In this example we look at 9 films that contain tellurium. For each of them the table gives the minimum direct gap, electron affinity and ionisation energy, all calculated with rev-vdW-DF2 using VASP. It is important to know that the atomic positions and cell shapes came from an earlier relaxation with PBEsol.

| crystal | crystal structure | film | minimum direct gap (eV) | electron affinity (eV) | ionisation energy (eV) |
|---|---|---|---|---|---|
| In2TeS(100) | Pmn2_1 | 4.2 Å | 1.2 | 4.54 | 5.464 |
| PbTe(001) | rock salt | 16.1 Å | 0.8 | 3.93 | 4.706 |
| Pb2TeS(110) | P4/mmm | 9.4 Å | 0.2 | 4.26 | 4.418 |
| InTlTe2(101) | I4/mcm | 8.1 Å | 1.0 | 4.12 | 4.954 |
| Ge3TeSeS(010) | Cm | 7.9 Å | 0.9 | 4.26 | 4.995 |
| Ge4Sn2Te3Se3(010) | Cm | 6.3 Å | 0.8 | 4.38 | 4.891 |
| TeSe5(100) | C2 | 5.3 Å | 0.9 | 5.52 | 5.953 |
| LiSbTe2(100) | P-42_1m | 7.3 Å | 1.0 | 4.36 | 5.201 |
| ZnTe(10-10) | wurtzite | 14.8 Å | 1.5 | 3.72 | 5.255 |

The ionisation energy and the minimum direct gap generally go up together here: where the ionisation energy is higher, the minimum direct gap is usually larger too. An exception can be found in TeSe5(100) and InTlTe2(101). With 5.953 eV, TeSe5(100) has a higher ionisation energy than InTlTe2(101) with 4.954 eV, yet its minimum direct gap (0.9 eV) is smaller than the minimum direct gap of InTlTe2(101) (1.0 eV).